Calculated with PBE in VASP 6.6.1: surface energy and work function of 13 films with (010) faces that contain tin.

```
crystal         crystal structure    film  surface energy (J/m²)  work function (eV)
Sn3Te2(010)                P2_1/m   8.1 Å                    0.2                4.30
Ga3Sn(010)                     Cm   7.8 Å                    0.2                4.25
AuPtSn8(010)                 C222   5.9 Å                    0.3                4.04
InSn(010)                    C2/m  11.3 Å                    0.3                4.04
Sn5Sb(010)                     Cm   9.1 Å                    0.4                4.10
CuSn4(010)                   Ccce  18.1 Å                    0.4                4.00
Sn2Pb3S5(010)                C2/m   6.3 Å                    0.5                3.86
CoAgSn2(010)               Pmn2_1  13.8 Å                    0.6                4.43
CuPtSn2(010)                 Pnnm   3.6 Å                    0.7                4.33
PdSn(010)                    Pnma   4.0 Å                    0.8                4.55
Si2Ge2SnC(010)               Imm2   5.8 Å                    0.9                4.84
HfSn3O8(010)                 Cmmm   3.4 Å                    1.7                5.99
HfSnO4(010)                  Cmmm   3.5 Å                    1.9                5.91
```

Crystals with a higher surface energy mostly have a larger work function as well. Against the trend, Sn2Pb3S5(010) has a higher surface energy than Sn3Te2(010), 0.5 J/m² against 0.2 J/m², and a work function that is smaller, 3.86 eV against 4.30 eV.